What follows is a table of mean nearest-neighbour distance and minimum optical phonon frequency for 15 crystals that contain oxygen, all of it calculated with SevenNet-l3i5 in SevenNet.

| crystal | mean nearest-neighbour distance (Å) | min. optical phonon at Γ (cm⁻¹) |
|---|---|---|
| Ba2ZrSnO6 (Fm-3m) | 2.277 | 60.3 |
| GaAuSO (P3m1) | 2.191 | -38.1 |
| Sr2FeBiO6 (P4/mmm) | 2.180 | -91.5 |
| Ca2ZrO4 (I4/mmm) | 2.111 | -139.4 |
| Ti2GePbO6 (P4/mmm) | 2.107 | -240.6 |
| NbPb2BiO6 (Pmm2) | 2.098 | -132.6 |
| TiIn3O6 (R3) | 2.083 | 102.6 |
| HfWO4 (Pc) | 2.076 | 87.0 |
| SrAl2PbO6 (R32) | 2.007 | -139.6 |
| Mg4Ta2O9 (P321) | 1.946 | 49.8 |
| SrTiGa2O6 (R32) | 1.941 | -326.5 |
| WSi2PbO8 (Pmmm) | 1.901 | -312.9 |
| CsO2 (I4/mmm) | 1.901 | 102.9 |
| Si3SnO8 (P3m1) | 1.639 | -190.2 |
| SnC2O6 (C2) | 1.448 | 89.9 |

The highest minimum optical phonon frequency in the table belongs to CsO2, at 102.9 cm⁻¹, and the lowest to SrTiGa2O6, at -326.5 cm⁻¹. The minimum optical phonon frequency tells me little about the mean nearest-neighbour distance here. The two do not seem to be related in any clear way. The 4 crystals that contain lead average -206.4 cm⁻¹ in minimum optical phonon frequency. The remaining ones average -26.7 cm⁻¹.

In the phonon table, a negative frequency marks an imaginary one, and it tells me that the structure is not stable in this form.